**How crystals that contain silicon differ in elastic constant C13 and Young's modulus**

None of the values below were measured. The elastic constant C13 and Young's modulus of these 8 crystals that contain silicon were calculated with PET-MAD-S 1.6 in UPET 0.3.1.

```
crystal             C13 (GPa)  Young's modulus (GPa)
Si5PbN8 (I-4)           189.0                    303
Zr3VRu3Si2 (P-62m)      120.5                    248
Ti2Si3C5 (R3m)           97.1                    269
ZnSiN2 (R3m)             95.5                    251
ZrSi2C3 (P3m1)           84.4                    170
Si4Ge2SnC3 (R3m)         77.1                    157
Cu2HgSiTe4 (I-4)         45.3                     56
CdAg2SiSe4 (I-4)         45.0                     34
```

Looking at elastic constant C13 alone, Si5PbN8 leads with 189.0 GPa, and CdAg2SiSe4 trails with 45.0 GPa. By and large, the higher the Young's modulus, the higher the elastic constant C13. Ti2Si3C5 and Zr3VRu3Si2 go against this tendency. Ti2Si3C5 has the higher Young's modulus (269 GPa against 248 GPa), yet its elastic constant C13 is lower than that of Zr3VRu3Si2: 97.1 GPa compared with 120.5 GPa.